### Table of defect formation energy and density of states near the Fermi level for carbon vacancies

Below are 14 carbon vacancies with their defect formation energy and density of states near the Fermi level, each calculated with PBEsol using GPAW.

```
crystal,crystal structure,defect,defect formation energy (eV),DOS within 0.4 eV of the Fermi level (states/eV per atom)
Ge7C,C2/m,"C vacancy, cell of 31 atoms",-1.15,0.17
Si2Ge3C,Imm2,"C vacancy, cell of 29 atoms",-0.74,0.21
SnGeSiC,P6_3mc,"C vacancy, cell of 31 atoms",-0.37,0.17
Hf3MoC4,R-3m,"C vacancy (next to 3 Hf and 3 Mo), cell of 31 atoms",0.15,0.25
Si9SnC2,Cm,"C vacancy (next to 4 Si), cell of 35 atoms",0.45,0.16
TaSi3C4,P3m1,"C vacancy (site 1 of 4), cell of 31 atoms",0.51,0.21
HfTa2C3,P2/m,"C vacancy (site 3 of 4), cell of 23 atoms",1.05,0.31
TaC,P6_3mc,"C vacancy (site 1 of 2), cell of 31 atoms",1.23,0.41
Zr2Hf2C3N,R3m,"C vacancy (next to 6 Hf), cell of 31 atoms",1.88,0.22
Ta2C,CdI2 type,"C vacancy, −1.5% biaxial strain in the (0001) plane, cell of 26 atoms",2.94,0.40
Ti2AlC,P6_3/mmc,"C vacancy, cell of 31 atoms",3.01,0.49
TaNbC,P3m1,"C vacancy, cell of 26 atoms",3.02,0.50
Ti3NbAl2C2,P3m1,"C vacancy (next to 6 Ti), cell of 31 atoms",3.03,0.46
Hf2InC,P6_3/mmc,"C vacancy, cell of 31 atoms",3.43,0.34
```

The density of states near the Fermi level ranges from 0.16 states/eV per atom for the C vacancy in Si9SnC2 to 0.50 states/eV per atom for the C vacancy in TaNbC. The defect formation energy and the density of states near the Fermi level mostly rise together: a higher defect formation energy usually comes with a higher density of states near the Fermi level. Against the trend, the density of states near the Fermi level of the C vacancy in Si9SnC2 is lower than that of the C vacancy in Si2Ge3C, 0.16 states/eV per atom against 0.21 states/eV per atom, although its defect formation energy is higher, 0.45 eV against −0.74 eV. The mean density of states near the Fermi level is 0.19 states/eV per atom for the 4 crystals that contain silicon and 0.35 states/eV per atom for all other entries. All defects carry no charge. Their energies assume that atoms are exchanged with the pure elements.